Minimum direct gap and effective electron mass calculated for crystals that contain oxygen

Calculations with LDA+U in SIESTA provided the minimum direct gap and effective electron mass of the 10 crystals that contain oxygen listed here. Before these calculations, all structures had been relaxed with r2SCAN. Only the chemical formula is needed for the mean atomic mass, so it is not a result of the calculations.

| crystal | minimum direct gap (eV) | electron mass (mₑ) | mean atomic mass (u) |
|---|---|---|---|
| MnCO3 (R-3c) | 3.802 | 1.259 | 23.0 |
| TiO2 (I4_1/amd) | 2.706 | 0.615 | 26.6 |
| TiO2 (P6_3/mmc) | 3.614 | 1.121 | 26.6 |
| ZrSi2GeO8 (P-1) | 2.351 | 0.582 | 29.0 |
| NbVMoO8 (Cm) | 1.522 | 1.039 | 33.4 |
| GeO2 (P6_3/mmc) | 2.547 | 0.332 | 34.9 |
| SnSiO4 (I-4) | 3.576 | 0.858 | 35.1 |
| SnO2 (P6_3/mmc) | 1.234 | 0.228 | 50.2 |
| Ba2TiPbO6 (P4/mmm) | 1.070 | 0.294 | 62.6 |
| ZrTiPb2O6 (Pmm2) | 2.674 | 0.317 | 64.9 |

In general, the minimum direct gap is larger where the effective electron mass is larger. NbVMoO8 and ZrTiPb2O6 run against this tendency. The effective electron mass is 1.039 mₑ for NbVMoO8 and 0.317 mₑ for ZrTiPb2O6, but the minimum direct gap of NbVMoO8, 1.522 eV, is smaller than that of ZrTiPb2O6, 2.674 eV. Of the crystals listed, MnCO3 has the largest minimum direct gap (3.802 eV) and Ba2TiPbO6 the smallest (1.070 eV).